Computed with PBEsol (VASP): band gap and net spin moment per atom for 7 crystals of space group P-31c.

```
crystal    band gap (eV)  net moment per atom (μB)
CaLiCrF6            2.41                       0.3
Li2MnF6             2.31                       0.3
LaCrTeO6            1.03                       0.3
LiGaNiCl6           0.71                       0.2
Fe2Te3              0.00                       0.4
V2Te3               0.00                       0.7
Cr2Te3              0.00                       1.2
```

A larger net spin moment per atom usually goes with a smaller band gap. One exception is CaLiCrF6. Its net spin moment per atom is larger than that of LiGaNiCl6 (0.3 μB vs 0.2 μB), but its band gap is larger (2.41 eV vs 0.71 eV). At 1.2 μB, the net spin moment per atom of Cr2Te3 is the largest here. The net spin moment per atom of LiGaNiCl6, 0.2 μB, is the smallest.